Computed with rSCAN (GPAW 26.7.0): mean nearest-neighbour distance and density for 19 crystals of two elements. Mean atomic masses are from the formulas, not from the runs.

<table>
<tr><th>crystal</th><th>mean nearest-neighbour distance (Å)</th><th>density (g/cm³)</th><th>mean atomic mass (u)</th></tr>
<tr><td>TlI (rock salt)</td><td>3.52</td><td>6.309</td><td>166</td></tr>
<tr><td>SnTe (rock salt)</td><td>3.19</td><td>6.310</td><td>123</td></tr>
<tr><td>TaB2 (P6/mmm)</td><td>2.00</td><td>12.308</td><td>68</td></tr>
<tr><td>LiI (wurtzite)</td><td>2.78</td><td>3.338</td><td>67</td></tr>
<tr><td>HgS (wurtzite)</td><td>2.57</td><td>7.352</td><td>116</td></tr>
<tr><td>GePb (wurtzite)</td><td>2.74</td><td>7.325</td><td>140</td></tr>
<tr><td>AlIr (CsCl type)</td><td>2.59</td><td>13.538</td><td>110</td></tr>
<tr><td>AgSn (P3m1)</td><td>2.96</td><td>8.466</td><td>113</td></tr>
<tr><td>InAs (wurtzite)</td><td>2.64</td><td>5.556</td><td>95</td></tr>
<tr><td>InSb (rock salt)</td><td>3.04</td><td>6.997</td><td>118</td></tr>
<tr><td>SiSn2 (P3m1)</td><td>2.64</td><td>4.943</td><td>89</td></tr>
<tr><td>FeO (rock salt)</td><td>2.14</td><td>6.112</td><td>36</td></tr>
<tr><td>Si2Ge (P-3m1)</td><td>2.37</td><td>3.400</td><td>43</td></tr>
<tr><td>LiF (wurtzite)</td><td>1.86</td><td>2.167</td><td>13</td></tr>
<tr><td>Si5Sn (P3m1)</td><td>2.39</td><td>3.213</td><td>43</td></tr>
<tr><td>SiGe (wurtzite)</td><td>2.40</td><td>3.907</td><td>50</td></tr>
<tr><td>GaIr (CsCl type)</td><td>2.62</td><td>15.700</td><td>131</td></tr>
<tr><td>GeSe2 (I-42d)</td><td>2.37</td><td>4.575</td><td>77</td></tr>
<tr><td>InSb (zinc blende)</td><td>2.83</td><td>5.618</td><td>118</td></tr>
</table>

GaIr tops the table in density with 15.700 g/cm³, while LiF sits at the bottom with 2.167 g/cm³. The density and the mean atomic mass tend to move together: higher density, higher mean atomic mass. TaB2 breaks the pattern relative to InSb (zinc blende), with a higher density (12.308 g/cm³ vs 5.618 g/cm³) but a lower mean atomic mass (68 u vs 118 u). Density is mean atomic mass over volume per atom. The volume per atom is 34.965 Å³ for InSb (zinc blende) and 9.110 Å³ for TaB2, and that difference is large enough to make InSb (zinc blende) less dense despite its heavier atoms. Averaged over the 4 crystals that contain silicon, the density is 3.866 g/cm³, against 7.445 g/cm³ for the rest.